The following table gives 13 crystals that contain cadmium together with their band gap and mean nearest-neighbour distance, as obtained from vdW-DF-cx calculations run in VASP 6.6.1. The mean atomic mass was not obtained from the calculations but simply worked out from each formula.

| crystal | band gap (eV) | mean nearest-neighbour distance (Å) | mean atomic mass (u) |
|---|---|---|---|
| CdSe (zinc blende) | 0.5 | 2.65 | 96 |
| CdI2 (R-3m) | 2.0 | 2.99 | 122 |
| CdCl2 (R-3m) | 3.5 | 2.64 | 61 |
| HgCdSe2 (P-4m2) | 0.0 | 2.65 | 118 |
| CdSnS2 (P4/mmm) | 0.0 | 2.79 | 74 |
| Cd2PbP2 (P-4m2) | 0.0 | 2.79 | 99 |
| CdS (R3m) | 1.1 | 2.53 | 72 |
| CdS (wurtzite) | 1.1 | 2.54 | 72 |
| CdTe (R3m) | 0.6 | 2.82 | 120 |
| CdO (rock salt) | 0.0 | 2.36 | 64 |
| Cd2SeS (R-3m) | 0.0 | 2.75 | 84 |
| Cd5TeS4 (R3m) | 0.0 | 2.56 | 82 |
| CdPbS2 (P4/mmm) | 0.0 | 2.84 | 96 |

As a rule, though not without exceptions, the crystals whose mean nearest-neighbour distance is larger also have a higher mean atomic mass. Look at CdSnS2 and CdSe to see that the rule is not strict: CdSnS2 has a larger mean nearest-neighbour distance (2.79 Å against 2.65 Å), but a lower mean atomic mass (74 u against 96 u).